Listed below are 8 crystals of two elements together with their elastic constant C12, shear modulus and elastic constant C13, each obtained from a PET-MAD-S 1.6 calculation in UPET.

```
crystal  structure  C12 (GPa)  shear modulus (GPa)  C13 (GPa)
SiO2      P4_12_12        3.7                   41       -4.3
GeSe           R3m       20.7                   22       24.6
Si9Sn          R3m       48.1                   48       39.1
Ge3C         P-3m1       53.6                   57       51.6
PtGe4       P4/nbm       60.9                   36       56.0
Zr5As4    P6_3/mcm       73.2                   61       88.2
SiC           P3m1      101.8                  165       37.3
TaN          P-62m      211.0                  175      116.0
```

At 211.0 GPa, the elastic constant C12 of TaN exceeds that of every other entry, and at 3.7 GPa, the elastic constant C12 of SiO2 is below all the rest. The shear modulus and the elastic constant C12 broadly rise together: entries whose shear modulus is higher mostly have an elastic constant C12 that is higher too. One departure from the trend involves Si9Sn and PtGe4. The shear modulus is 48 GPa for Si9Sn and 36 GPa for PtGe4, whereas the elastic constant C12 is 48.1 GPa and 60.9 GPa respectively, so the elastic constant C12 of Si9Sn is lower despite its higher shear modulus.